This table gives elastic constant C44, volume per atom and bulk modulus for 10 crystals that contain zinc. None of these values are measured. They come from PET-MAD-S 1.6 calculations carried out in UPET 0.3.1.

| crystal | structure | C44 (GPa) | volume per atom (Å³) | bulk modulus (GPa) |
|---|---|---|---|---|
| VZn6Mo | P4/mmm | 100 | 13.70 | 134 |
| ZnSnN2 | R3m | 52 | 13.56 | 140 |
| Y4Zn2CuIr | R-3m | 33 | 21.28 | 74 |
| ZnTe | zinc blende | 32 | 28.51 | 47 |
| Zn6As3P | R-3m | 29 | 19.50 | 70 |
| K2CaZnF6 | P4/mmm | 21 | 15.26 | 62 |
| Zn2HgTe2Se | P3m1 | 18 | 28.82 | 46 |
| MgZnSe2 | P3m1 | 18 | 24.55 | 53 |
| Zn3CdTe4 | P3m1 | 17 | 30.10 | 44 |
| CaZnCdSb2 | P3m1 | 15 | 27.33 | 44 |

The volume per atom and the bulk modulus tend to move in opposite directions here: a larger volume per atom usually comes with a lower bulk modulus. The trend does not hold for Y4Zn2CuIr and K2CaZnF6. The volume per atom is 21.28 Å³ for Y4Zn2CuIr and 15.26 Å³ for K2CaZnF6, while the bulk modulus is 74 GPa and 62 GPa respectively, so the bulk modulus of Y4Zn2CuIr is higher. Looking at the volume per atom column, the largest value is 30.10 Å³ for Zn3CdTe4 and the smallest is 13.56 Å³ for ZnSnN2.